### Table: electron affinity, ionisation energy and minimum direct gap of films with (100) faces

Calculated values of electron affinity, ionisation energy and minimum direct gap for 9 films with (100) faces are given below. All runs used BLYP in SIESTA. Geometry: relaxed with PBE prior to the calculations recorded here.

```
crystal          crystal structure             film  electron affinity (eV)  ionisation energy (eV)  minimum direct gap (eV)
Sc2GeTe3Se(100)               Imm2            8.7 Å                   3.813                     4.3                     0.59
Al2O3(100)                    C2/m           17.4 Å                   2.214                     6.7                     4.65
Si5Ge(100)                   I-4m2  7.8 Å, H-capped                   3.085                     4.5                     1.41
Ga5Sb2As2P(100)               Imm2            6.3 Å                   4.082                     4.5                     0.66
Ga2InAsP2(100)                Imm2            6.1 Å                   4.165                     4.8                     1.04
TiSiO4(100)                   Cmmm            6.3 Å                   4.423                     7.5                     3.31
As2Te3(100)                   C2/m           13.9 Å                   3.840                     4.4                     0.73
ScSnSe2I(100)                I-4m2            9.0 Å                   3.953                     5.3                     1.36
Ga3SbAs2(100)                I-4m2            6.3 Å                   4.115                     4.4                     0.47
```

In most cases, a crystal with a larger minimum direct gap also showed a higher ionisation energy. Si5Ge(100) and Ga2InAsP2(100) were one exception. Although Si5Ge(100) had the larger minimum direct gap (1.41 eV, against 1.04 eV for Ga2InAsP2(100)), its ionisation energy of 4.5 eV was lower than the 4.8 eV of Ga2InAsP2(100).